## Computed density of states near the Fermi level and Fermi velocity of elemental crystals

For 17 elemental crystals, the density of states near the Fermi level and Fermi velocity given here come from LDA calculations run in Elk. Before these calculations, all structures had been relaxed with PBEsol.

```
crystal,structure,DOS within 0.2 eV of the Fermi level (states/eV per atom),mean Fermi velocity (×10⁵ m/s)
Ir,bcc,2.506,2.881
Sr,bcc,1.073,2.946
Co,bcc,1.566,2.952
Co,hcp,0.888,3.394
Ca,fcc,1.303,3.439
Co,fcc,1.183,3.626
Fe,bcc,0.993,4.077
Pt,fcc,1.783,4.327
Hf,fcc,1.441,4.831
Cs,bcc,1.280,5.283
Cr,bcc,0.697,5.420
Pt,bcc,0.959,6.826
Li,fcc,0.505,7.810
W,bcc,0.468,8.255
Pb,bcc,0.577,13.371
Ag,P6_3/mmc,0.272,13.600
Al,bcc,0.418,16.509
```

In general, the density of states near the Fermi level is lower where the Fermi velocity is higher. Compare Pt (fcc) with Sr: the Fermi velocity is 4.327 ×10⁵ m/s against 2.946 ×10⁵ m/s, while the density of states near the Fermi level is 1.783 states/eV per atom against 1.073 states/eV per atom, so the density of states near the Fermi level of Pt (fcc) is higher despite its higher Fermi velocity. The 3 crystals that contain cobalt have a mean Fermi velocity of 3.324 ×10⁵ m/s, the others one of 7.112 ×10⁵ m/s. The Fermi velocities span 2.881 ×10⁵ m/s (Ir) to 16.509 ×10⁵ m/s (Al).